Results for crystals that contain titanium: formation energy, elastic constant C13, mean nearest-neighbour distance and longitudinal speed of sound

We calculated the formation energy, elastic constant C13, mean nearest-neighbour distance and longitudinal speed of sound of 8 crystals that contain titanium with PET-OMat-S. The runs were done in UPET. The table below collects the results.

```
crystal      structure  formation energy (eV/atom)  C13 (GPa)  mean nearest-neighbour distance (Å)  longitudinal speed of sound (km/s)
TiNi2W          P4/mmm                     -0.1339        136                                 2.66                                 5.1
Ti2InW          P4/mmm                     -0.1847         87                                 2.79                                 4.9
Ti3V3Si2Ge       P-62m                     -0.5471        124                                 2.54                                 6.9
Ti3Co3Si2Ge      P-62m                     -0.7120        134                                 2.42                                 6.8
Ti2SiC            R-3m                     -0.7439         88                                 2.27                                 7.9
TiTa3N2           P3m1                     -1.0011        172                                 2.17                                 5.3
TiTaCrN3         P-3m1                     -1.0595        192                                 2.11                                 6.6
Ti2NbCN2        I4/mmm                     -1.3040        138                                 2.13                                 8.8
```

A higher elastic constant C13 usually goes with a smaller mean nearest-neighbour distance in this set. TiNi2W and Ti2SiC run against this trend. TiNi2W has the higher elastic constant C13 (136 GPa against 88 GPa). Yet its mean nearest-neighbour distance is larger (2.66 Å against 2.27 Å). For the 3 crystals that contain nitrogen, the elastic constant C13 averages 167 GPa. For the others, it averages 114 GPa.